We start from 10 crystals of space group Pmmm that contain boron. For each of them the table gives the shear modulus, lattice parameter a and lattice parameter b, calculated at the MACE-MPA-0 level with MACE.

| crystal | shear modulus (GPa) | a (Å) | b (Å) |
|---|---|---|---|
| TaInB4 | 68 | 3.060 | 3.778 |
| ScTaB4 | 214 | 3.091 | 3.438 |
| ScNbB4 | 201 | 3.110 | 3.432 |
| NbAlB4 | 137 | 3.050 | 3.337 |
| NbMnB4 | 163 | 3.019 | 3.318 |
| ScVB4 | 195 | 3.045 | 3.278 |
| NbMoB4 | 169 | 3.103 | 3.265 |
| TiMoB4 | 233 | 3.046 | 3.231 |
| VAlB4 | 151 | 2.982 | 3.151 |
| VMnB4 | 196 | 2.973 | 2.984 |

- Of the crystals in the table, ScNbB4 has the largest lattice parameter a, 3.110 Å, and VMnB4 has the smallest, 2.973 Å.
- In most cases, the crystal with the larger lattice parameter b also has the larger lattice parameter a.
- The tendency does not hold for NbAlB4 and NbMoB4. The lattice parameter b of NbAlB4 is larger, 3.337 Å against 3.265 Å, but its lattice parameter a, 3.050 Å, is smaller than that of NbMoB4, 3.103 Å.
- In the series ScVB4 3.045 Å, ScNbB4 3.110 Å, ScTaB4 3.091 Å, one element moves down its group of the periodic table, but the lattice parameter a neither rises nor falls all the way.